# Computed elastic constant C12, volume per atom and elastic constant C11 for crystals of space group R3m

Using PET-OMat-S in UPET, we computed the elastic constant C12, volume per atom and elastic constant C11 of 15 crystals of space group R3m. The table summarizes what came out. Do not count the mean atomic mass among the computed results. It is fixed by the formula.

```
crystal,C12 (GPa),volume per atom (Å³),C11 (GPa),mean atomic mass (u)
Hf2Nb2RuN5,186,11.041,456.4,71
HfTiSi,110,19.266,105.9,85
VGe2B,79,14.194,157.7,52
SiSnC2,76,13.375,323.5,43
CaZnIN,55,19.849,111.0,62
AlGaSbN,55,18.378,115.8,58
BaSrHf2Pd4Bi4,47,27.192,108.6,154
Mg3Cd2TeS4,38,26.119,70.9,55
Al4BSb2As3,38,24.253,94.9,59
GaInAsP,37,25.130,108.5,73
Ga2In3As4P,33,26.711,94.2,81
GaInSbP,32,28.302,96.0,84
GaInBiP,29,29.766,83.1,106
AlGa6Sb7,27,30.051,91.0,93
MgCd3Hg3Te7,25,36.353,55.1,133
```

The highest elastic constant C11 in the table belongs to Hf2Nb2RuN5, and the lowest elastic constant C11 belongs to MgCd3Hg3Te7. In most rows, a higher elastic constant C11 is paired with a smaller volume per atom. Treat this as a tendency, not a rule. A counterexample: BaSrHf2Pd4Bi4 (elastic constant C11 108.6 GPa, volume per atom 27.192 Å³) and Al4BSb2As3 (elastic constant C11 94.9 GPa, volume per atom 24.253 Å³). The elastic constant C11 of BaSrHf2Pd4Bi4 is higher, yet its volume per atom is larger. GaInSbP and Mg3Cd2TeS4 are a further exception. The elastic constant C11 is higher for GaInSbP (96.0 GPa) than for Mg3Cd2TeS4 (70.9 GPa), but the volume per atom does not follow, since 28.302 Å³ for GaInSbP is larger than 26.119 Å³ for Mg3Cd2TeS4. Group the rows into the 3 crystals that contain nitrogen and the rest. The first group has a mean elastic constant C11 of 227.7 GPa, the second a mean of 115.8 GPa. Take GaInAsP 108.5 GPa, GaInSbP 96.0 GPa, GaInBiP 83.1 GPa. Here one element steps down its group each time, and the elastic constant C11 goes down every time.